# Crystals that contain tin compared by effective electron mass, volume per atom, formation energy and minimum direct gap

Here we look at 9 crystals that contain tin. For each one, the effective electron mass, volume per atom, formation energy and minimum direct gap were computed with LDA, using CP2K, and the results are collected in the table.

```
crystal,electron mass (mₑ),volume per atom (Å³),formation energy (eV/atom),minimum direct gap (eV)
Mg2CdSn5Se8 (Pm),0.26,26.20,-0.50,0.56
SnPbBi2O6 (R-3),0.73,15.64,-1.34,1.42
Zn2Sn2SeS3 (P3m1),0.43,25.07,-0.50,1.14
Si2SnCO8 (P-4m2),0.77,16.78,-1.91,3.51
Y2SnPbO6 (R-3),1.11,14.68,-2.65,3.17
MgSn5O6 (P4mm),0.35,16.85,-1.53,1.32
ZnSnN2 (R-3m),0.32,10.89,0.03,0.79
SnC (R3m),0.31,15.22,0.83,2.28
ZrSnSe2S2 (P3m1),0.45,22.72,-0.99,1.13
```

For effective electron mass, the table runs from 0.26 mₑ for Mg2CdSn5Se8 up to 1.11 mₑ for Y2SnPbO6. In this table, effective electron mass and formation energy tend to pull against each other, with a larger effective electron mass in most cases pairing with a lower formation energy.

The trend breaks for ZrSnSe2S2 and MgSn5O6: ZrSnSe2S2 has a larger effective electron mass (0.45 mₑ, against 0.35 mₑ for MgSn5O6), but the formation energy of ZrSnSe2S2 is higher, at −0.99 eV/atom against −1.53 eV/atom. A mean effective electron mass of 0.74 mₑ for the 4 crystals that contain oxygen stands against 0.35 mₑ for all the others.